### Effective electron mass and elastic constant C44 in a set of crystals that contain cadmium

The table gives calculated effective electron mass and elastic constant C44 for 13 crystals that contain cadmium. The calculations were done in GPAW at the PBEsol level.

```
crystal                    electron mass (mₑ)  C44 (GPa)
ZrCdN2 (R-3m)                           0.864       24.8
NaCdF3 (cubic perovskite)               0.464        8.6
AlGaCdS4 (I-4)                          0.232       33.6
K4CdBi2 (R-3m)                          0.174        2.6
MgCdSeS (R3m)                           0.156       38.1
CdZnS2 (R3m)                            0.138       20.7
Mg2ZnCdTe4 (P-4m2)                      0.125       18.8
MgZnCdSe3 (P3m1)                        0.100       15.1
Zn3CdSe4 (P-43m)                        0.082       33.6
ZnCdTe2 (P-4m2)                         0.071       25.1
CdTe (zinc blende)                      0.057       20.4
Cd2HgS3 (P3m1)                          0.052       14.8
AlCd2AuTe4 (I-42m)                      0.046       22.8
```

We looked for a link between the elastic constant C44 and the effective electron mass, but in this table there is no clear one.